## Calculated volume per atom, effective electron mass, effective hole mass and density for crystals that contain lithium

Calculations with r2SCAN+D3(BJ) in GPAW were carried out for 13 crystals that contain lithium, and the resulting volume per atom, effective electron mass, effective hole mass and density are tabulated below.

| crystal | structure | volume per atom (Å³) | electron mass (mₑ) | hole mass (mₑ) | density (g/cm³) |
|---|---|---|---|---|---|
| Li4Al3GaC4 | P-43m | 9.84 | 0.3 | 0.49 | 3.2 |
| Li2Te | antifluorite | 22.50 | 0.3 | 0.49 | 3.5 |
| LiAlO2 | R-3m | 8.00 | 0.5 | 1.75 | 3.4 |
| Li3N | P6/mmm | 10.81 | 0.3 | 1.34 | 1.3 |
| Li2Se | antifluorite | 17.53 | 0.4 | 0.60 | 2.9 |
| LiZnAs | half-Heusler | 16.78 | 0.1 | 0.17 | 4.9 |
| BaLi2S2 | P-3m1 | 22.51 | 0.6 | 0.69 | 3.2 |
| Li4AlGa3C4 | P-43m | 10.04 | 0.3 | 0.38 | 4.3 |
| LiZnP | half-Heusler | 15.12 | 0.3 | 0.25 | 3.8 |
| Li2O | antifluorite | 8.02 | 0.5 | 1.38 | 2.1 |
| Li3P | P6/mmm | 19.37 | 0.4 | 0.68 | 1.1 |
| Li9PN2 | R-3m | 13.40 | 0.4 | 1.11 | 1.3 |
| Li2S | antifluorite | 15.09 | 0.4 | 0.74 | 1.7 |

The effective hole mass mostly decreases as the density increases. An exception is LiAlO2: its density is higher than that of Li3P (3.4 g/cm³ against 1.1 g/cm³), yet its effective hole mass is larger (1.75 mₑ against 0.68 mₑ). The density ranges from 1.1 g/cm³ for Li3P to 4.9 g/cm³ for LiZnAs.